# Calculated density, volume per atom and isotopically pure lattice thermal conductivity at 300 K for crystals of space group P-43m that contain sulfur

For 6 crystals of space group P-43m that contain sulfur, the table gives the density, volume per atom and isotopically pure lattice thermal conductivity at 300 K as calculated with PET-MAD-S 1.6 in UPET.

```
crystal,density (g/cm³),volume per atom (Å³),"lattice thermal conductivity at 300 K, single isotopes (W/(m K))"
Mg3ZnS4,2.529,21.87,22.0
Zn4Se3S,5.021,21.93,19.5
Zn4TeS3,4.644,21.69,15.8
MgZn3S4,3.563,20.31,21.0
Zn4Te3S,5.384,26.07,13.5
Zn4SeS3,4.452,20.36,22.2
```

Looking at the volume per atom column, the largest value belongs to Zn4Te3S (26.07 Å³) and the smallest to MgZn3S4 (20.31 Å³). In most cases, a crystal with a higher density also has a larger volume per atom. Zn4SeS3 goes against this tendency. Its density is higher than that of Mg3ZnS4 (4.452 g/cm³ against 2.529 g/cm³), yet its volume per atom, 20.36 Å³, is smaller than the 21.87 Å³ of Mg3ZnS4. Recall that the density of a crystal equals its mean atomic mass over its volume per atom. In units of u and Å³, a factor of 1.6605 converts the result to g/cm³.